Table entries give the bulk modulus and Young's modulus for 10 crystals of space group Pm that contain germanium. These values come from MACE-MPA-0 calculations carried out in MACE.

```
crystal        bulk modulus (GPa)  Young's modulus (GPa)
Si4Ge3Sn3PbC5               88.82                   88.3
Li4Cd2SiGeO8                79.57                   98.8
Hf3Ge3N8                    86.81                  100.0
VCo3Ni2SiGe2               177.50                  139.5
Ni7IrSi6Ge2                158.75                  182.7
Hf2TiCo3SiGe2              174.07                  207.2
Co3NiSiGe                  207.12                  219.5
Ti2V2Si3Ge                 143.49                  224.7
Si2GeSnO8                  228.23                  349.2
Ta2W2Si7Ge                 232.07                  376.5
```

The Young's modulus ranges from 88.3 GPa for Si4Ge3Sn3PbC5 to 376.5 GPa for Ta2W2Si7Ge. The table shows a tendency for the Young's modulus to grow as the bulk modulus grows. VCo3Ni2SiGe2 and Ti2V2Si3Ge run against this tendency. VCo3Ni2SiGe2 has the higher bulk modulus (177.50 GPa against 143.49 GPa), yet its Young's modulus is lower (139.5 GPa against 224.7 GPa).